## Maximum zone-centre phonon frequency without LO shift and density for crystals that contain silver

Calculated values (PET-OMat-S, UPET 0.3.1) of the maximum zone-centre phonon frequency without LO shift and density are listed for 13 crystals that contain silver. Unlike the other columns, the mean atomic mass is not a result of the calculations but of the formula.

| crystal | max. phonon at Γ, no LO shift (cm⁻¹) | mean atomic mass (u) | density (g/cm³) |
|---|---|---|---|
| GdAgHgPt (F-43m) | 119 | 165.20 | 12.830 |
| Cu2AgSb (F-43m) | 122 | 89.18 | 8.750 |
| AgAuBr2 (R-3m) | 122 | 116.16 | 7.828 |
| AlAgAu5Sn (R3m) | 184 | 154.80 | 13.813 |
| In2Co2AgAu (P-6m2) | 187 | 108.72 | 10.458 |
| CaAlAgAs2 (Pmmm) | 236 | 64.95 | 3.887 |
| Co5Ag6Ir (P3m1) | 263 | 94.51 | 10.663 |
| LiAgAuSn (F-43m) | 270 | 107.62 | 9.666 |
| MnAl2Ag (P4/mmm) | 305 | 54.19 | 6.072 |
| Li5AlAgSn (R3m) | 364 | 36.03 | 3.483 |
| LiAg2PS4 (I-42m) | 479 | 47.74 | 3.662 |
| GaAgO2 (P6_3/mmc) | 652 | 52.40 | 6.954 |
| LiAgOs2O6 (R32) | 654 | 59.13 | 8.922 |

The maximum zone-centre phonon frequency without LO shift tends to be lower where the mean atomic mass is higher. This does not hold for LiAgOs2O6 and Li5AlAgSn. The mean atomic mass of LiAgOs2O6, 59.13 u, exceeds the 36.03 u of Li5AlAgSn, but the maximum zone-centre phonon frequency without LO shift of LiAgOs2O6 is higher: 654 cm⁻¹ against 364 cm⁻¹. A further counterexample is In2Co2AgAu compared with Cu2AgSb. Its mean atomic mass is higher (108.72 u against 89.18 u), and its maximum zone-centre phonon frequency without LO shift is nevertheless higher (187 cm⁻¹ against 122 cm⁻¹). Of the crystals, 4 contain lithium. Their mean maximum zone-centre phonon frequency without LO shift is 442 cm⁻¹, against 243 cm⁻¹ for the others.